# Crystals of space group I-4m2: calculated band gap, effective electron mass and formation energy

The table below lists the band gap, effective electron mass and formation energy of 9 crystals of space group I-4m2, all of which were calculated with LDA in GPAW.

| crystal | band gap (eV) | electron mass (mₑ) | formation energy (eV/atom) |
|---|---|---|---|
| YTaSiGeO8 | 3.6 | 1.52 | −3.009 |
| ScTaSi2O8 | 3.7 | 1.57 | −3.312 |
| LaYV2O8 | 3.0 | 1.07 | −3.341 |
| KGaF4 | 5.3 | 0.62 | −2.772 |
| CsGaF4 | 5.7 | 0.55 | −2.771 |
| GaTlF4 | 3.3 | 0.50 | −2.326 |
| ZrTiO4 | 2.3 | 0.70 | −3.579 |
| LuTaSiGeO8 | 3.5 | 1.44 | −2.993 |
| Ga2BP3 | 0.5 | 0.32 | −0.203 |

As the effective electron mass becomes larger, the formation energy generally becomes lower, though a few crystals may depart from this pattern. The comparison between YTaSiGeO8 and ZrTiO4 runs the other way. Although the effective electron mass of YTaSiGeO8 is larger, at 1.52 mₑ against 0.70 mₑ, its formation energy is higher, at −3.009 eV/atom against −3.579 eV/atom. On average, the formation energy is −3.247 eV/atom among the 5 crystals that contain oxygen, compared with −2.018 eV/atom among the rest of the table.